# Selected crystals with the wurtzite structure: calculated band gaps

This table contains calculated band gaps for 10 crystals with the wurtzite structure. Method: revTPSS. Code: VASP. Structures: relaxed with PBE prior to these calculations. The column of mean atomic mass is obtained directly from the composition.

| crystal | mean atomic mass (u) | band gap (eV) |
|---|---|---|
| BN | 12.4 | 5.081 |
| SiC | 20.0 | 2.135 |
| AlN | 20.5 | 3.998 |
| SiGe | 50.4 | 0.439 |
| NbN | 53.5 | 0.000 |
| InN | 64.4 | 0.000 |
| CrSe | 65.5 | 0.000 |
| SiSn | 73.4 | 0.155 |
| NbAs | 83.9 | 0.000 |
| GeSn | 95.7 | 0.000 |

Averaged over the 4 crystals that contain nitrogen, the band gap is 2.270 eV. The average over the others is 0.455 eV. A larger band gap mostly goes with a lower mean atomic mass in these crystals. The trend does not hold for SiSn relative to NbN: band gap 0.155 eV against 0.000 eV, mean atomic mass 73.4 u against 53.5 u. The crystal with the larger band gap thus has the higher mean atomic mass.